### Overview of mean nearest-neighbour distance, formation energy and Fermi velocity in crystals of three elements

For 6 crystals of three elements, the mean nearest-neighbour distance, formation energy and Fermi velocity were calculated with r2SCAN in GPAW 26.7.0. The results are given below. Mean atomic masses are taken from the chemical formulas, not from the calculations.

```
crystal            mean atomic mass (u)  mean nearest-neighbour distance (Å)  formation energy (eV/atom)  mean Fermi velocity (×10⁵ m/s)
Ti2SeS (Imm2)                        52                                2.525                     -1.4495                             2.5
TiTaN2 (Imm2)                        64                                2.183                     -1.4336                             2.4
Cd2TeSe (P4/mmm)                    108                                2.942                     -0.4831                             4.2
Li2LaGa (Heusler)                    56                                2.985                     -0.3063                             3.7
Cu2AgSn (F-43m)                      88                                2.744                      0.1678                            12.6
Ag2HgSn (F-43m)                     134                                3.014                      0.1833                            10.0
```

Crystals with a larger mean nearest-neighbour distance tend to have a higher formation energy as well, though not without exception. Compare Ti2SeS and TiTaN2: the mean nearest-neighbour distance is 2.525 Å for Ti2SeS and 2.183 Å for TiTaN2, so Ti2SeS has the larger mean nearest-neighbour distance. Its formation energy is nevertheless lower, at -1.4495 eV/atom against -1.4336 eV/atom. The mean nearest-neighbour distance ranges from 2.183 Å for TiTaN2 to 3.014 Å for Ag2HgSn.